# Outward shift of the neighbours and maximum shift of a host atom for a set of point defects in crystals that contain carbon

We computed the outward shift of the neighbours and maximum shift of a host atom of 9 point defects in crystals that contain carbon with Tersoff in LAMMPS. The values are listed below.

| crystal | crystal structure | defect | mean outward shift of neighbours (Å) | max. shift of a host atom (Å) |
|---|---|---|---|---|
| Si3C | P-4m2 | Si-on-C antisite, cell of 32 atoms | 0.35 | 0.354 |
| Si11C | Pm | Si vacancy (site 8 of 11), cell of 23 atoms | 0.34 | 0.546 |
| Si5C3 | P-43m | Si-on-C antisite, cell of 32 atoms | 0.30 | 0.299 |
| SiC2 | P3m1 | C vacancy (site 1 of 4), −1.2% biaxial strain in the (0001) plane, cell of 23 atoms | 0.29 | 0.298 |
| Si7C | P-4m2 | Si-on-C antisite, cell of 32 atoms | 0.29 | 0.289 |
| Si9C | R3m | Si vacancy (site 3 of 9), cell of 39 atoms | -0.04 | 0.076 |
| SiC | I-4m2 | C-on-Si antisite, +1% biaxial strain in the (001) plane, cell of 32 atoms | -0.27 | 0.273 |
| Si4C | C2/m | Si vacancy (site 2 of 4), cell of 29 atoms | -0.37 | 0.665 |
| Si3C2 | R-3m | C-on-Si antisite (next to 1 C), cell of 40 atoms | -0.44 | 0.442 |

The largest outward shift of the neighbours in the table belongs to the Si-on-C antisite in Si3C, with 0.35 Å, and the smallest outward shift of the neighbours to the C-on-Si antisite in Si3C2, with -0.44 Å. In this table, the outward shift of the neighbours and the maximum shift of a host atom show no clear relation to each other.